### Results for crystals of three elements: minimum optical phonon frequency, transverse speed of sound, Poisson's ratio and longitudinal speed of sound

Calculated quantities: minimum optical phonon frequency, transverse speed of sound, Poisson's ratio and longitudinal speed of sound. Set: 17 crystals of three elements. Method: PET-OMat-S. Program: UPET 0.3.1.

| crystal | structure | min. optical phonon at Γ (cm⁻¹) | transverse speed of sound (km/s) | Poisson's ratio | longitudinal speed of sound (km/s) |
|---|---|---|---|---|---|
| ZrVN2 | Imm2 | 243.32 | 4.79 | 0.2385 | 8.181 |
| Ti3Si3N8 | P-6 | 126.05 | 4.22 | 0.3537 | 8.878 |
| TiNbSi | P-62m | 163.58 | 3.94 | 0.2662 | 6.975 |
| Ti3NbSi4 | Pmm2 | 102.70 | 3.76 | 0.2950 | 6.971 |
| In2MoO6 | P-31m | 38.31 | 3.65 | 0.2914 | 6.737 |
| Co4NiSi10 | C2/m | 120.66 | 3.58 | 0.3290 | 7.087 |
| HfRuN2 | P4/mmm | -127.97 | 3.22 | 0.2980 | 6.009 |
| Na2TaO3 | C2/m | 84.33 | 2.97 | 0.2404 | 5.083 |
| AlCoCu | Imma | -76.19 | 2.87 | 0.3252 | 5.646 |
| TiRuS4 | Cmmm | 27.89 | 2.49 | 0.3765 | 5.583 |
| FePtSi2 | P2_1 | 65.31 | 2.40 | 0.3654 | 5.218 |
| ZnCdO2 | R3m | 66.04 | 2.17 | 0.3740 | 4.845 |
| YPt4B | P6/mmm | 32.04 | 2.09 | 0.3407 | 4.247 |
| La3MnBr3 | Pm-3m | 28.04 | 1.95 | 0.2869 | 3.575 |
| Ni2AuSn | P4/mmm | 64.15 | 1.87 | 0.3671 | 4.077 |
| CuAg3Sn2 | Immm | 55.34 | 1.61 | 0.3577 | 3.416 |
| MnCuTe2 | P-3m1 | 69.52 | 1.30 | 0.4022 | 3.203 |

In general, where the longitudinal speed of sound is higher, the transverse speed of sound is higher too. Compare Co4NiSi10 (longitudinal speed of sound 7.087 km/s, transverse speed of sound 3.58 km/s) with Ti3NbSi4 (longitudinal speed of sound 6.971 km/s, transverse speed of sound 3.76 km/s). Here the crystal with the higher longitudinal speed of sound has the lower transverse speed of sound. Of the crystals in the table, 3 contain nitrogen. Their mean longitudinal speed of sound is 7.689 km/s, compared with 5.190 km/s for the others. Longitudinal speed of sound ranges from 3.203 km/s for MnCuTe2 to 8.878 km/s for Ti3Si3N8. A negative value in this table is to be read as an imaginary frequency. Where one occurs, the structure is not stable in the form considered.